The table below lists the change in volume per atom, distance to the site's neighbours and density of states near the Fermi level of 8 point defects in crystals that contain calcium, all calculated with r2SCAN in VASP 6.6.1.

| crystal | crystal structure | defect | change in volume (%) | mean distance to neighbours (Å) | DOS within 0.4 eV of the Fermi level (states/eV per atom) |
|---|---|---|---|---|---|
| CaPbBi2 | P4/mmm | 25% Ag | -3.199 | 3.43 | 0.4 |
| CaRh2 | cubic Laves | Ta-doped, cell of 24 atoms | -1.621 | 3.05 | 0.8 |
| CaIn2 | P6_3/mmc | 8.33% Ag | -1.005 | 3.19 | 0.3 |
| Ca2Sc2P2C | P-6m2 | 12.5% Ge | 1.117 | 2.82 | 0.3 |
| CaN2 | I4/mmm | 6.25% C | 1.353 | 1.21 | 0.4 |
| CaCd3O4 | P4/mmm | 8.33% Sb | 2.134 | 2.34 | 0.1 |
| Ca2N | R-3m | 14.3% C | 3.103 | 2.48 | 0.3 |
| CaFe2As2 | I4/mmm | 25% Ru | 3.115 | 2.38 | 0.5 |

On the whole, distance to the site's neighbours and change in volume per atom move in opposite directions here: a larger distance to the site's neighbours usually comes with a smaller change in volume per atom. The trend does not hold for Ca2N with 14.3% C and CaN2 with 6.25% C. Ca2N with 14.3% C has a larger distance to the site's neighbours than CaN2 with 6.25% C (2.48 Å and 1.21 Å). Its change in volume per atom of 3.103 % is still larger than the 1.353 % of CaN2 with 6.25% C. Of all entries, CaN2 with 6.25% C has the smallest distance to the site's neighbours and CaPbBi2 with 25% Ag the largest, at 1.21 Å and 3.43 Å respectively.